### Log entry: degree of spin polarisation near the Fermi level and formation energy of crystals that contain oxygen

For 16 crystals that contain oxygen I ran PBE calculations in Quantum ESPRESSO 7.5 to get the degree of spin polarisation near the Fermi level and formation energy. The values are in the table. Unlike the other columns, the mean atomic mass is not computed but read off the formula.

```
crystal    structure  degree of spin polarisation (%)  formation energy (eV/atom)  mean atomic mass (u)
TaRuPb2O6      Fm-3m                               83                     −1.6112                    79
LaTiBi2O6       P3m1                               86                     −1.9340                    70
FeRuBi2O6       C2/m                               54                     −0.9230                    67
TiMoPb2O6      Fm-3m                               18                     −1.9076                    65
HfRuSn2O6       C2/m                               87                     −1.6398                    61
AlFeBi2O6     P4/mmm                               58                     −1.4889                    60
ZnCd2CuO4       P3m1                               59                     −0.8730                    52
La2FeCoO6     P4/mmm                               65                     −2.2906                    49
CdCu2O3         P3m1                               34                     −0.5257                    48
La2MnAlO6        R-3                              100                     −2.9075                    46
MnInO3      P6_3/mmc                               46                     −1.6196                    44
Sr2Ni2O5      P4/mmm                               89                     −1.6255                    41
Mn2CoSnO6         R3                              100                     −1.3738                    38
NbVO4          P-4m2                               81                     −2.3518                    35
VFeO4           Cmmm                               42                     −1.7857                    28
Mg2VMnO6      P4/mmm                               37                     −1.9654                    25
```

The degree of spin polarisation near the Fermi level does not follow the formation energy in any obvious way here. I split the table: the 3 crystals that contain lanthanum average 84 % in degree of spin polarisation near the Fermi level, the remaining ones 61 %.